**Minimum direct gap and surface energy of films with (11-20) faces**

The values in this table were calculated, not taken from elsewhere: minimum direct gap and surface energy for 16 films with (11-20) faces, from PBEsol runs in Quantum ESPRESSO.

| crystal | crystal structure | film | minimum direct gap (eV) | surface energy (J/m²) |
|---|---|---|---|---|
| Al2O3(11-20) | R3m | 9.0 Å | 3.46 | 1.6 |
| Mg2Zn2SeS3(11-20) | P3m1 | 7.9 Å | 2.67 | 0.5 |
| AlGaO3(11-20) | R3m | 10.8 Å | 2.39 | 1.5 |
| LiGaS2(11-20) | P3m1 | 7.6 Å | 1.98 | 0.3 |
| MgZn3CdSe5(11-20) | R3m | 8.2 Å | 1.93 | 0.4 |
| Al4GaSb2P3(11-20) | R3m | 4.1 Å | 1.79 | 0.6 |
| MgAlInO4(11-20) | R3m | 4.9 Å | 1.76 | 1.3 |
| Zn5Te3Se2(11-20) | R3m | 8.4 Å | 1.74 | 0.3 |
| Al2SbAs(11-20) | P3m1 | 4.2 Å | 1.73 | 0.5 |
| GaInSbN(11-20) | R3m | 3.9 Å | 1.58 | 0.3 |
| Ga2SbAs(11-20) | R3m | 4.2 Å | 1.45 | 0.5 |
| AlInO3(11-20) | R3m | 4.9 Å | 1.32 | 1.5 |
| Al3Ga2Sb4As(11-20) | R3m | 8.6 Å | 1.07 | 0.6 |
| Cd2PI(11-20) | P3m1 | 10.9 Å | 0.97 | 0.3 |
| SrIn2P2(11-20) | P6_3/mmc | 8.2 Å | 0.63 | 0.8 |
| BaSrZnAs2(11-20) | P3m1 | 4.4 Å | 0.30 | 0.6 |

The minimum direct gap ranged from 0.30 eV for BaSrZnAs2(11-20) up to 3.46 eV for Al2O3(11-20). There was no clear trend between the minimum direct gap and the surface energy in this set.